Crystals that contain oxygen: band gaps

The table lists the band gaps of 7 crystals that contain oxygen, calculated with MGGAC in VASP. Before these calculations, the structures had been relaxed with another method, r2SCAN+rVV10. Unlike the other columns, the mean atomic mass is not calculated but taken from the formula.

\begin{tabular}{lrr}
\hline
crystal & band gap (eV) & mean atomic mass (u) \\
\hline
PbO (Pbcm) & 2.49 & 111.60 \\
SnPbO2 (Pbcm) & 1.64 & 89.48 \\
SnPbO2 (Pma2) & 1.87 & 89.48 \\
SnO (Pbcm) & 1.89 & 67.35 \\
BiFeO3 (P4mm) & 1.96 & 62.56 \\
LaFeO3 (P4mm) & 1.95 & 48.55 \\
ScFeO3 (P4mm) & 2.08 & 29.76 \\
\hline
\end{tabular}

The band gap ranges from 1.64 eV for SnPbO2 (Pbcm) to 2.49 eV for PbO. Sorting by band gap does not bring the mean atomic mass into any recognisable order for this set. Averaged over the 3 crystals that contain tin, the band gap is 1.80 eV, compared with 2.12 eV for the rest.